**Calculated distance to the site's neighbours and density of states near the Fermi level of point defects in crystals that contain niobium**

In GPAW 26.7.0, with r2SCAN+D3(BJ), the distance to the site's neighbours and density of states near the Fermi level were calculated for 10 point defects in crystals that contain niobium, and the table reports the results.

```
crystal    crystal structure                      defect  mean distance to neighbours (Å)  DOS within 0.4 eV of the Fermi level (states/eV per atom)
NbMoSe4                P-6m2                      25% Cl                           2.5297                                                       0.02
NbSnS4                 P-3m1  Ga-doped, cell of 24 atoms                           2.4510                                                       0.44
NbWSe2S2               P-6m2  Sb-doped, cell of 24 atoms                           2.8826                                                       0.38
NbMoS4                 P-3m1                    12.5% As                           2.7924                                                       0.36
NbWS4                  P-6m2  Re-doped, cell of 24 atoms                           2.3925                                                       0.14
NbSe2              CdI2 type                      25% Bi                           2.8034                                                       0.40
NbS2                     R3m                      25% Sb                           2.6648                                                       0.38
NbW3SeS7                P3m1                    14.3% Sb                           2.8896                                                       0.35
Nb2W2SeS7               P3m1                    14.3% Sb                           2.9987                                                       0.30
NbWSe4                 P-6m2                      25% Bi                           3.0733                                                       0.22
```

Among these crystals, Ga-doped NbSnS4 has the highest density of states near the Fermi level, at 0.44 states/eV per atom, while NbMoSe4 with 25% Cl has the lowest, at 0.02 states/eV per atom. For these crystals, knowing the distance to the site's neighbours says little about the density of states near the Fermi level.